Listed here are 11 crystals that contain gallium together with their formation energy, minimum direct gap and density. The values were computed with PBE in VASP. Unlike the other columns, the mean atomic mass was not calculated but derived from the formula. It is known that PBE slightly overestimates volumes, so the densities obtained are slightly underestimated.

```
crystal    structure  formation energy (eV/atom)  minimum direct gap (eV)  mean atomic mass (u)  density (g/cm³)
LaGaO3      P6_3/mmc                       −2.61                     2.55                  51.3              5.9
Sc4GaB2N7         Cm                       −1.05                     1.09                  26.4              3.7
Sc3GaInN5        R3m                       −1.04                     1.75                  38.9              5.6
GaI3O9          P6_3                       −0.64                     3.35                  45.7              4.9
Nb3Ga3N8          Pm                       −0.58                     2.01                  42.9              5.0
Ga5InN6           R3                       −0.35                     1.20                  45.6              6.1
Ga2AsP          C2/m                       −0.25                     0.68                  61.3              4.5
Ga3Fe       P4_2/mnm                       −0.24                     0.66                  66.3              6.8
Al6GaBSb8      P-42m                       −0.05                     0.54                  76.0              4.4
Ga2InN3         Immm                        0.17                     0.37                  49.4              7.5
Ga2In3N5        R-3m                        0.25                     0.33                  55.4              7.8
```

As a tendency, the crystals whose minimum direct gap is larger show a lower formation energy. One departure from this concerns Nb3Ga3N8 and Sc4GaB2N7. Although the minimum direct gap of Nb3Ga3N8 is larger, at 2.01 eV against 1.09 eV, its formation energy is higher, at −0.58 eV/atom against −1.05 eV/atom. Among these crystals the formation energy is highest for Ga2In3N5 (0.25 eV/atom) and lowest for LaGaO3 (−2.61 eV/atom).